### Calculated band gap, maximum zone-centre phonon frequency without LO shift and lattice parameter a of crystals of space group F-43m that contain fluorine

Calculations with PBEsol in VASP 6.6.1 give the band gap, maximum zone-centre phonon frequency without LO shift and lattice parameter a of 6 crystals of space group F-43m that contain fluorine, collected in the table.

| crystal | band gap (eV) | max. phonon at Γ, no LO shift (cm⁻¹) | a (Å) |
|---|---|---|---|
| CsNaGeF6 | 5.840 | 574 | 8.48 |
| NaTlGeF6 | 5.181 | 590 | 8.28 |
| LiTlGeF6 | 4.351 | 571 | 8.00 |
| NaInGeF6 | 3.987 | 589 | 8.26 |
| TlAgGeF6 | 2.862 | 571 | 8.45 |
| KNaGeF6 | 5.952 | 606 | 8.16 |

A larger band gap mostly goes with a higher maximum zone-centre phonon frequency without LO shift. CsNaGeF6 departs from this trend: its band gap of 5.840 eV exceeds the 5.181 eV of NaTlGeF6, yet its maximum zone-centre phonon frequency without LO shift of 574 cm⁻¹ is lower than the 590 cm⁻¹ of NaTlGeF6. At the extremes of band gap lie KNaGeF6, with 5.952 eV, and TlAgGeF6, with 2.862 eV.